Runs in VASP 6.6.1 with rSCAN gave the effective hole mass and minimum direct gap of the 13 crystals of four elements listed in the table. Geometry: relaxed with PBEsol prior to the calculations recorded here.

| crystal | hole mass (mₑ) | minimum direct gap (eV) |
|---|---|---|
| Ge2SnTe2Se (P3m1) | 0.1 | 0.441 |
| Zn2HgTe2Se (I-4m2) | 0.1 | 0.667 |
| HgPb2Te2Se (P3m1) | 0.2 | 0.885 |
| Al2InAsP2 (P3m1) | 0.3 | 1.617 |
| Al2BAsP2 (P3m1) | 0.3 | 1.490 |
| TiSnPb2O6 (P4/mmm) | 0.5 | 2.161 |
| LuYAl2O6 (Fm-3m) | 0.8 | 3.529 |
| Si2GeSnO8 (Imm2) | 1.4 | 3.310 |
| CaTi2PbO6 (Imm2) | 1.4 | 2.266 |
| Sr2TiPbO6 (P4mm) | 1.5 | 1.842 |
| ScFe2BiO6 (R3) | 1.5 | 1.640 |
| Ba3HfSn2O9 (P4/mmm) | 1.8 | 2.610 |
| ScTaSi2O8 (I-4m2) | 2.5 | 4.427 |

At the top of the range for minimum direct gap stood ScTaSi2O8 with 4.427 eV, and at the bottom stood Ge2SnTe2Se with 0.441 eV. The table showed a tendency for the minimum direct gap to be larger in crystals whose effective hole mass was larger.

Sr2TiPbO6 and LuYAl2O6 were one exception. Although Sr2TiPbO6 had the larger effective hole mass (1.5 mₑ, against 0.8 mₑ for LuYAl2O6), its minimum direct gap of 1.842 eV was smaller than the 3.529 eV of LuYAl2O6. ScFe2BiO6 and TiSnPb2O6 also went against the trend. ScFe2BiO6 had the larger effective hole mass of the two (1.5 mₑ against 0.5 mₑ), but its minimum direct gap was smaller, at 1.640 eV against 2.161 eV for TiSnPb2O6. The 3 crystals that contain selenium had a mean minimum direct gap of 0.664 eV. The others had a mean of 2.489 eV.